The density of states near the Fermi level and work function shown for the following 10 films with (010) faces that contain silicon were obtained by calculation, with BLYP as the method and SIESTA as the code. These calculations start from structures that had already been relaxed with PBEsol.

| crystal | crystal structure | film | DOS within 0.2 eV of the Fermi level (states/eV per atom) | work function (eV) |
|---|---|---|---|---|
| LaPt2SiGe(010) | – | 11 Å, La at the surface | 0.451 | 3.5 |
| Ni2SiGe(010) | Pmc2_1 | 11.2 Å | 0.487 | 3.8 |
| La3Lu2Pt10Si5Ge5(010) | – | 11 Å, Lu at the surface | 0.496 | 3.9 |
| La3Sc2Pt10Si5Ge5(010) | – | 11 Å, Sc at the surface | 0.522 | 4.0 |
| TiSi2(010) | Fddd | 10.2 Å | 0.570 | 4.1 |
| Ni4SiGe(010) | Pmn2_1 | 10.0 Å | 0.613 | 4.1 |
| TiPdSi2(010) | P2_1/m | 5.3 Å | 0.643 | 4.0 |
| ZrTiSi2(010) | P2_1/m | 3.7 Å | 0.739 | 3.4 |
| TiTaSi4(010) | Amm2 | 3.5 Å | 0.950 | 4.1 |
| HfTiSi4(010) | Amm2 | 3.6 Å | 0.973 | 3.8 |

Among these crystals, HfTiSi4(010) has the highest density of states near the Fermi level (0.973 states/eV per atom) and LaPt2SiGe(010) the lowest (0.451 states/eV per atom). No clear trend links the density of states near the Fermi level to the work function in the data shown. Of the crystals listed, 5 contain germanium. Their mean density of states near the Fermi level is 0.514 states/eV per atom, compared with 0.775 states/eV per atom for the others.